**Computed distance to the site's neighbours and maximum gap near the Fermi level for point defects in crystals that contain silicon**

We report here the distance to the site's neighbours and maximum gap near the Fermi level of 8 point defects in crystals that contain silicon, each calculated with r2SCAN in GPAW.

| crystal | crystal structure | defect | mean distance to neighbours (Å) | max. gap near the Fermi level (eV) |
|---|---|---|---|---|
| Si5SnC6 | P31m | P-doped, cell of 36 atoms | 2.20 | 2.53 |
| Si7SnC8 | Pm | 12.5% N | 1.92 | 1.69 |
| SiC | P6_3mc | P-doped, cell of 32 atoms | 2.17 | 1.15 |
| SiGe | wurtzite | C-doped, cell of 48 atoms | 2.01 | 0.58 |
| Si2GeC | I-42d | Sb-doped, cell of 32 atoms | 2.52 | 0.48 |
| Si7Ge | Pm | 3.57% P | 2.35 | 0.44 |
| SiGe3 | R3m | Bi-doped, cell of 28 atoms | 2.71 | 0.35 |
| Si4GeSn | P3m1 | 4.17% P | 2.49 | 0.30 |

Of all entries, P-doped Si5SnC6 has the largest maximum gap near the Fermi level (2.53 eV) and Si4GeSn with 4.17% P the smallest (0.30 eV). A larger maximum gap near the Fermi level mostly goes together with a smaller distance to the site's neighbours. Exceptions do occur. P-doped Si5SnC6 has a larger maximum gap near the Fermi level than C-doped SiGe (2.53 eV against 0.58 eV), yet its distance to the site's neighbours is larger (2.20 Å against 2.01 Å). For the 5 entries that contain germanium, the mean maximum gap near the Fermi level is 0.43 eV, against 1.79 eV for the others.